## A computational survey of volume per atom, minimum direct gap and formation energy in crystals that contain sulfur

The volume per atom, minimum direct gap and formation energy of 12 crystals that contain sulfur were determined by revPBE+D3 calculations in SIESTA and are presented below. The mean atomic mass is not a computed quantity but follows directly from the chemical formula.

| crystal | structure | volume per atom (Å³) | mean atomic mass (u) | minimum direct gap (eV) | formation energy (eV/atom) |
|---|---|---|---|---|---|
| Mg6ZnCdS8 | Cmmm | 18.086 | 36.26 | 1.220 | -1.4157 |
| GaS | P-6m2 | 22.026 | 50.89 | 1.474 | -0.8008 |
| Zn6Te2SeS3 | P31m | 22.553 | 68.55 | 1.050 | -0.6628 |
| Zn3TeSeS | P3m1 | 23.182 | 72.46 | 0.676 | -0.6040 |
| ZnCd2Hg2S5 | Imm2 | 24.233 | 85.17 | 0.808 | -0.5641 |
| BiSb3S6 | R3m | 24.963 | 76.66 | 0.287 | -0.3715 |
| CdHgS2 | R3m | 25.488 | 94.28 | 0.513 | -0.5052 |
| Cd3SeS2 | Imm2 | 26.314 | 80.05 | 1.137 | -0.6973 |
| Mg6Te2SeS3 | P31m | 26.335 | 48.02 | 2.286 | -1.2829 |
| Bi2Sb2Se3S3 | R3m | 26.554 | 99.46 | 0.308 | -0.3927 |
| BiSbTe2S | R3m | 31.098 | 123.60 | 0.540 | -0.2223 |
| BaS | rock salt | 33.134 | 84.70 | 2.598 | -2.3704 |

Of all entries, BaS shows the largest minimum direct gap, 2.598 eV, whereas the minimum direct gap of BiSb3S6, 0.287 eV, is the smallest. With some exceptions, the crystals with a higher formation energy show a smaller minimum direct gap. A counterexample is given by BiSbTe2S and Bi2Sb2Se3S3. With a formation energy of -0.2223 eV/atom, BiSbTe2S exceeds Bi2Sb2Se3S3 (-0.3927 eV/atom) in this respect, but its minimum direct gap, 0.540 eV, is larger than the 0.308 eV found for Bi2Sb2Se3S3. The mean minimum direct gap is 0.378 eV for the 3 crystals that contain antimony and 1.307 eV for all others.